# Films with (100) faces: work function and density of states near the Fermi level

Here we look at 16 films with (100) faces. For each one, the table gives the work function and density of states near the Fermi level, calculated with PBEsol using CP2K. Before these calculations, the crystal structures had been relaxed with a different method, r2SCAN.

```
crystal          crystal structure    film  work function (eV)  DOS within 0.2 eV of the Fermi level (states/eV per atom)
Al4CoNiRu2(100)             I4/mmm  10.4 Å               5.051                                                       0.66
RuRe3(100)                    Imm2   5.5 Å               4.891                                                       0.95
CoPtSiGe(100)               Pmn2_1   7.0 Å               4.816                                                       0.67
GaNiPdAs(100)               Pmn2_1   3.5 Å               4.437                                                       0.45
TaMoO4(100)                   Cmmm  10.4 Å               4.318                                                       0.44
Ta6Nb(100)                    C2/m   5.1 Å               4.296                                                       1.20
Nb2Mo3(100)                   C2/m  13.0 Å               4.231                                                       0.73
NbW2Mo3(100)                  C2/m   4.7 Å               4.204                                                       1.28
YNi2B2C(100)                I4/mmm   5.3 Å               4.192                                                       0.51
Hf2TaSi2(100)               P4/mbm  13.6 Å               4.120                                                       0.71
SrCu2Sb2(100)               P4/nmm   9.1 Å               4.027                                                       0.43
SrCu2As2(100)               I4/mmm   6.2 Å               3.851                                                       0.38
Nb2Ni(100)                  I4/mcm   6.2 Å               3.671                                                       1.48
Zr2Sb(100)                  I4/mmm  10.2 Å               3.643                                                       1.06
NbO2(100)                     C2/m   6.1 Å               2.826                                                       0.51
Zr2HfTi3N6(100)               C2/m   9.3 Å               2.767                                                       0.43
```

The largest work function belongs to Al4CoNiRu2(100) (5.051 eV), and the smallest to Zr2HfTi3N6(100) (2.767 eV). For this set of crystals, there is no clear link between the work function and the density of states near the Fermi level. For Ta6Nb(100), the work function is 4.296 eV and the density of states near the Fermi level is 1.20 states/eV per atom. For Nb2Mo3(100), the work function is close at 4.231 eV, but the density of states near the Fermi level is clearly different at 0.73 states/eV per atom.